Point defects in crystals that contain tantalum, distance to the site's neighbours, density of states near the Fermi level and change in volume per atom

For 14 point defects in crystals that contain tantalum, distance to the site's neighbours, density of states near the Fermi level and change in volume per atom were calculated with r2SCAN in VASP 6.6.1, and the table gives the results.

| crystal | crystal structure | defect | mean distance to neighbours (Å) | DOS within 0.4 eV of the Fermi level (states/eV per atom) | change in volume (%) |
|---|---|---|---|---|---|
| Ta5NbC3 | Cm | 20% V | 2.084 | 0.327 | −3.3 |
| TaNbC | P3m1 | 16.7% V | 2.096 | 0.324 | −1.8 |
| TiTa2MoC2 | P3m1 | Mn-doped, cell of 24 atoms | 2.115 | 0.402 | −0.8 |
| TaSiC2 | P6_3mc | In-doped, cell of 32 atoms | 2.183 | 0.287 | 2.8 |
| Ta5NbN6 | Pmm2 | O-doped, cell of 24 atoms | 2.253 | 0.128 | 0.2 |
| Zr2TaC | P6_3/mmc | 12.5% O | 2.306 | 0.766 | −0.2 |
| TaNbN | Cm | 16.7% S | 2.342 | 0.464 | 5.0 |
| TaNb2N3 | Pmn2_1 | 8.33% S | 2.343 | 0.106 | 3.6 |
| TaNbVN3 | R3 | Bi-doped, cell of 24 atoms | 2.394 | 0.158 | 3.8 |
| TaNbCN | Pmm2 | 12.5% P | 2.469 | 0.319 | 3.8 |
| Ta2WMoP4 | Cm | 25% As | 2.547 | 0.409 | 2.7 |
| TaWAs2 | Pmm2 | 12.5% Nb | 2.599 | 0.385 | 0.0 |
| TiTaAl12Mo2 | I4/mmm | Ge-doped, cell of 32 atoms | 2.770 | 0.342 | 0.3 |
| TaInSe2 | P-6m2 | 11.1% Ga | 3.286 | 0.419 | −0.4 |

No clear link between density of states near the Fermi level and change in volume per atom appears here. The density of states near the Fermi level hardly separates TaNbC with 16.7% V (0.324 states/eV per atom) from TaNbCN with 12.5% P (0.319 states/eV per atom). Their changes in volume per atom, −1.8 % and 3.8 %, are clearly apart.

The highest density of states near the Fermi level is that of Zr2TaC with 12.5% O, at 0.766 states/eV per atom, and the lowest is that of TaNb2N3 with 8.33% S, at 0.106 states/eV per atom. Averaged over the 5 crystals that contain nitrogen, the density of states near the Fermi level is 0.235 states/eV per atom, against 0.407 states/eV per atom for the rest.